A table of elemental crystals with their estimated Vickers hardness, elastic constant C11, mean nearest-neighbour distance and transverse speed of sound

In this exercise we examine 6 elemental crystals. The table reports their estimated Vickers hardness, elastic constant C11, mean nearest-neighbour distance and transverse speed of sound, each calculated with r2SCAN as implemented in the unnamed plane-wave code.

```
crystal  structure  estimated Vickers hardness (GPa)  C11 (GPa)  mean nearest-neighbour distance (Å)  transverse speed of sound (km/s)
Sn             R-3                              3.75         80                               2.8672                              1.99
Sn         diamond                              3.78         67                               2.8434                              2.12
Sn        P6_3/mmc                              3.83         80                               2.8394                              2.13
Ge        P6_3/mmc                              8.31        153                               2.4520                              3.23
C           I4/mmm                             66.91        972                               1.5182                             11.50
C          diamond                             82.83       1112                               1.5416                             12.46
```

The largest mean nearest-neighbour distance in the table belongs to Sn (R-3) (2.8672 Å), the smallest to C (I4/mmm) (1.5182 Å). A larger mean nearest-neighbour distance is generally accompanied by a lower transverse speed of sound in this table. Consider, as a counterexample, C (diamond) and C (I4/mmm). The mean nearest-neighbour distance is 1.5416 Å for C (diamond) and 1.5182 Å for C (I4/mmm), whereas the transverse speed of sound is 12.46 km/s and 11.50 km/s, so the transverse speed of sound of C (diamond) is higher despite its larger mean nearest-neighbour distance.